**The maximum zone-centre phonon frequency without LO shift and Fermi velocity of crystals that contain indium**

Using SIESTA and vdW-DF-cx, we obtained the maximum zone-centre phonon frequency without LO shift and Fermi velocity of 7 crystals that contain indium, listed in the table that follows. The mean atomic mass listed alongside is simply derived from each formula.

| crystal | mean atomic mass (u) | max. phonon at Γ, no LO shift (cm⁻¹) | mean Fermi velocity (×10⁵ m/s) |
|---|---|---|---|
| Li2InNi (F-43m) | 47 | 435 | 6.6 |
| ZrIn (CsCl type) | 103 | 175 | 3.2 |
| InSnTe2 (P4/mmm) | 122 | 108 | 5.9 |
| TiIn (CsCl type) | 81 | 217 | 2.3 |
| HfIn (CsCl type) | 147 | 150 | 3.9 |
| BaIn (CsCl type) | 126 | 97 | 5.2 |
| InCuAgRu (Pmmm) | 97 | 234 | 3.3 |

Looking at the maximum zone-centre phonon frequency without LO shift, the largest value belongs to Li2InNi (435 cm⁻¹) and the smallest to BaIn (97 cm⁻¹). Crystals with a higher mean atomic mass tend to have a lower maximum zone-centre phonon frequency without LO shift, though not necessarily without exceptions. One exception is given by HfIn and InSnTe2: the mean atomic mass is higher for HfIn (147 u) than for InSnTe2 (122 u), while the maximum zone-centre phonon frequency without LO shift is higher for HfIn (150 cm⁻¹) than for InSnTe2 (108 cm⁻¹). In the series TiIn 217 cm⁻¹, ZrIn 175 cm⁻¹, HfIn 150 cm⁻¹, where only one element changes down its group, the maximum zone-centre phonon frequency without LO shift decreases step by step.